Maximum gap near the Fermi level and distance to the site's neighbours for a set of point defects in crystals that contain rubidium

We report the maximum gap near the Fermi level and distance to the site's neighbours of 13 point defects in crystals that contain rubidium, calculated at the PBE level with VASP 6.6.1.

| crystal | crystal structure | defect | max. gap near the Fermi level (eV) | mean distance to neighbours (Å) |
|---|---|---|---|---|
| Rb3AuO2 | R-3c | Zn-doped, cell of 24 atoms | 1.3 | 1.8189 |
| CsRbCl2O6 | R3m | Te-doped, cell of 30 atoms | 4.0 | 1.8573 |
| RbLuO2 | R-3m | 14.3% Hf | 3.5 | 2.1530 |
| Rb2TiCl6 | Fm-3m | Sb-doped, cell of 36 atoms | 1.2 | 2.5375 |
| Rb2PtS2 | Immm | 25% Au | 0.7 | 2.5398 |
| RbLaO2 | R-3m | N-doped, cell of 28 atoms | 2.2 | 2.5892 |
| Rb2KGaF6 | Fm-3m | Tl-doped, cell of 40 atoms | 4.7 | 2.6008 |
| RbNaH2 | P4/mmm | K-doped, cell of 32 atoms | 2.1 | 2.7075 |
| RbAu3Se2 | P-3m1 | Bi-doped, cell of 36 atoms | 1.3 | 2.7369 |
| RbKH2 | R-3m | Ba-doped, cell of 28 atoms | 2.7 | 2.7719 |
| Rb2CaSnCl6 | R3 | Sr-doped, cell of 30 atoms | 2.0 | 2.9303 |
| RbScCdN2 | P-4m2 | K-doped, cell of 30 atoms | 0.4 | 3.1484 |
| RbBr | Immm | 25% Sr, +3% biaxial strain in the (110) plane | 3.7 | 3.3927 |

We find the smallest maximum gap near the Fermi level for K-doped RbScCdN2, 0.4 eV, and the largest for Tl-doped Rb2KGaF6, 4.7 eV. In this set, distance to the site's neighbours and maximum gap near the Fermi level appear unrelated. For N-doped RbLaO2 and Tl-doped Rb2KGaF6, the distances to the site's neighbours almost coincide at 2.5892 Å and 2.6008 Å, while the maximum gaps near the Fermi level are 2.2 eV and 4.7 eV.